**Calculated maximum zone-centre phonon frequency without LO shift, formation energy and mean nearest-neighbour distance, crystals of space group Pmmm**

Below: maximum zone-centre phonon frequency without LO shift, formation energy and mean nearest-neighbour distance for 14 crystals of space group Pmmm, as calculated with SevenNet-0 in SevenNet 0.13.0. The mean atomic mass was added from the formula and did not come from the calculations.

```
crystal	max. phonon at Γ, no LO shift (cm⁻¹)	formation energy (eV/atom)	mean atomic mass (u)	mean nearest-neighbour distance (Å)
Nb4CO3	766.5	-1.171	53.95	2.19
NaZnHF2	1854.5	-1.569	25.47	2.05
BaSrHfNbO6	674.9	-3.071	59.23	2.24
Co2NiPt	253.8	-0.014	92.91	2.47
Sn4TeSeS2	199.0	-0.342	93.19	2.99
NaZnHBr2	1665.5	-0.789	49.84	2.44
NaZnHCl2	1796.6	-0.965	32.06	2.34
PtRhO4	691.5	-0.626	60.33	2.00
Nb4As3C	520.8	-0.482	76.05	2.41
Hf2SiSnO8	820.4	-2.716	52.65	1.97
Ti2SiSnO8	814.4	-2.501	30.88	1.92
SrCaZrRuO6	771.1	-2.433	41.60	2.18
NaZnHI2	1314.8	-0.537	68.64	2.59
MnCoNi5Au	247.2	0.058	75.54	2.48
```

In most cases, a crystal with a higher maximum zone-centre phonon frequency without LO shift showed a lower mean atomic mass. NaZnHBr2 and Ti2SiSnO8 were one exception. Although NaZnHBr2 had the higher maximum zone-centre phonon frequency without LO shift (1665.5 cm⁻¹, against 814.4 cm⁻¹ for Ti2SiSnO8), its mean atomic mass of 49.84 u was higher than the 30.88 u of Ti2SiSnO8.